**Calculated values: elastic constant C33 and volume per atom of crystals of space group P-3m1**

Calculations with PBEsol in VASP 6.6.1 supplied the elastic constant C33 and volume per atom of the 13 crystals of space group P-3m1 shown in the table.

| crystal | C33 (GPa) | volume per atom (Å³) |
|---|---|---|
| Hf2TaC3 | 540.0 | 11.743 |
| ScIn2Cu3O6 | 358.0 | 13.315 |
| Ta2Mo | 285.1 | 16.804 |
| Cs2PdC2 | 226.7 | 28.363 |
| Sc2O3 | 217.3 | 10.866 |
| CuAuGe2 | 212.3 | 16.991 |
| CoCuSn2 | 190.5 | 17.280 |
| Sc2C | 136.1 | 17.590 |
| Cd3TeSe2 | 98.3 | 23.897 |
| Pb3Te2Se | 67.6 | 31.671 |
| BaCd2Sb2 | 63.1 | 31.601 |
| CaPb2P2 | 42.5 | 26.689 |
| CsKBr2 | 27.0 | 40.590 |

Of all entries, the highest elastic constant C33 belongs to Hf2TaC3 (540.0 GPa) and the lowest elastic constant C33 to CsKBr2 (27.0 GPa). Crystals with a larger volume per atom generally have a lower elastic constant C33. Take Cs2PdC2 and CoCuSn2. The volume per atom of Cs2PdC2 is larger, 28.363 Å³ against 17.280 Å³, but its elastic constant C33, 226.7 GPa, is higher than that of CoCuSn2, 190.5 GPa. A mean elastic constant C33 of 300.9 GPa applies to the 3 crystals that contain carbon, while the rest average 156.2 GPa.